## Elastic constant C11, density, shear modulus and elastic constant C12: crystals of two elements

This table holds calculated elastic constant C11, density, shear modulus and elastic constant C12 for 7 crystals of two elements. The method is r2SCAN, and the program is VASP.

| crystal | structure | C11 (GPa) | density (g/cm³) | shear modulus (GPa) | C12 (GPa) |
|---|---|---|---|---|---|
| NbIr3 | Cu3Au type | 560.7 | 18.7 | 218.09 | 230 |
| ThPt2 | cubic Laves | 264.4 | 17.4 | 72.51 | 147 |
| YAu | CsCl type | 142.9 | 10.3 | 35.87 | 70 |
| MnNi3 | Cu3Au type | 261.9 | 8.6 | 97.33 | 153 |
| AcN | wurtzite | 110.9 | 8.0 | 18.02 | 85 |
| Cr2Ga | I4/mmm | 368.9 | 7.9 | 109.24 | 141 |
| WO3 | ReO3 type | 663.0 | 7.0 | 136.56 | 52 |

The density ranges from 7.0 g/cm³ for WO3 up to 18.7 g/cm³ for NbIr3. Crystals with a higher elastic constant C12 mostly have a higher density too. Cr2Ga and YAu go against this. Cr2Ga has the higher elastic constant C12, 141 GPa to 70 GPa, while its density of 7.9 g/cm³ is lower than the 10.3 g/cm³ of YAu.